### Crystals of space group R-3: calculated Young's modulus, Poisson's ratio and minimum direct gap

For each of 7 crystals of space group R-3, we calculated the Young's modulus, Poisson's ratio and minimum direct gap with PBEsol, using Quantum ESPRESSO.

\begin{tabular}{lrrr}
\hline
crystal & Young's modulus (GPa) & Poisson's ratio & minimum direct gap (eV) \\
\hline
CdSnF6 & 33.0 & 0.1239 & 3.9 \\
LiNbS3 & 59.7 & 0.2539 & 1.1 \\
NaSbO3 & 96.0 & 0.2937 & 2.9 \\
Y2ScAlO6 & 203.5 & 0.2818 & 4.4 \\
AlGaIn2O6 & 220.1 & 0.2651 & 2.0 \\
Li2SbPO6 & 291.2 & 0.2292 & 2.4 \\
Si3GeO8 & 496.0 & 0.2329 & 2.9 \\
\hline
\end{tabular}

Y2ScAlO6 has the largest minimum direct gap in the set, at 4.4 eV, while the smallest minimum direct gap belongs to LiNbS3, at 1.1 eV. Across the table, the Young's modulus does not follow the minimum direct gap in any obvious way. A calculation of this type does not establish that a crystal can be made, and several of the crystals here exist only on paper.